# Properties of crystals of space group P6/mmm that contain silicon: volumes per atom

The following entries cover 17 crystals of space group P6/mmm that contain silicon. Their volumes per atom are calculated values, obtained with PBE in the unnamed code. Mean atomic masses are derived from the formulae, not from the calculations.

```
crystal	volume per atom (Å³)	mean atomic mass (u)
SiB5	8.23	13.69
SiB3	8.63	15.13
Si5C	13.39	25.41
WSi2	14.15	80.00
Si5S	15.33	28.75
Zn2SiN3	15.41	33.48
Si5Ge	15.59	35.51
Al3Si2F	16.53	26.02
Al2SiO	16.78	24.51
ZrSi6	17.24	37.10
Si2Ge3	17.95	54.81
Si5O	20.03	26.07
Si2Sn3	23.76	82.46
Si5Se	24.28	36.57
K2Sc4Si	28.27	40.87
SiSbTe2	32.36	101.26
La3Si2O	35.01	81.48
```

There is a general tendency for the mean atomic mass to be higher in crystals with a larger volume per atom. One exception is Si5O: its volume per atom of 20.03 Å³ is larger than the 14.15 Å³ of WSi2, but its mean atomic mass, 26.07 u, is lower than that of WSi2, 80.00 u.